## Volume per atom and formation energy for crystals of space group P3m1 that contain nitrogen

The following volume per atom and formation energy of 8 crystals of space group P3m1 that contain nitrogen come from calculations I ran in VASP with PBE+D3(BJ).

| crystal | volume per atom (Å³) | formation energy (eV/atom) |
|---|---|---|
| B8P3N5 | 10.3 | -0.38 |
| In2As3P4N3 | 27.6 | 0.44 |
| AgBiNF | 18.3 | 0.09 |
| TaNbBr2N2 | 17.2 | -0.56 |
| In2B4AsN5 | 11.5 | -0.25 |
| Ga2As3P4N3 | 27.5 | 0.36 |
| InAgNF | 18.1 | 0.00 |
| ZnHgNCl | 21.2 | 0.13 |

I see a general tendency for formation energy and volume per atom to increase together. B8P3N5 goes against this. Its formation energy is higher than that of TaNbBr2N2 (-0.38 eV/atom against -0.56 eV/atom), yet its volume per atom is smaller (10.3 Å³ against 17.2 Å³). The 3 crystals that contain arsenic have a mean formation energy of 0.18 eV/atom, against -0.14 eV/atom for the others.

I cannot tell from these calculations whether every crystal listed can be made, and some are known only on paper.